Listed here are volume per atom and density for 14 crystals of space group P4/mmm that contain sulfur. They were obtained from calculations with UPET at the PET-OMAD-S level. The mean atomic mass requires no calculation beyond the formula of each crystal.

```
crystal     mean atomic mass (u)  volume per atom (Å³)  density (g/cm³)
Pb4Se3S                      137                 27.78             8.20
SnPbTeS                      121                 28.78             7.00
SnPbSeS                      109                 26.08             6.96
Cd2TeS                        96                 23.65             6.75
In2TeS                        97                 25.68             6.29
WSO2                          62                 16.89             6.09
LaTiSO2                       50                 15.04             5.54
MgPbS2                        74                 22.21             5.53
CaSn3Se2S2                    77                 24.81             5.17
Sr2TeS                        84                 31.57             4.40
Mg2TeS                        52                 21.81             3.96
Mg3Cu2P2S                     37                 15.65             3.90
Ca2SeS                        48                 23.80             3.33
Ca2SO                         32                 18.41             2.89
```

The largest volume per atom in the table belongs to Sr2TeS (31.57 Å³), the smallest to LaTiSO2 (15.04 Å³). There is a tendency for the volume per atom to be larger in crystals whose mean atomic mass is higher, with some exceptions. A counterexample is SnPbSeS against Sr2TeS: its mean atomic mass is higher (109 u against 84 u), but its volume per atom of 26.08 Å³ is smaller than the 31.57 Å³ of Sr2TeS. The mean volume per atom is 16.78 Å³ over the 3 crystals that contain oxygen and 24.71 Å³ over all other entries.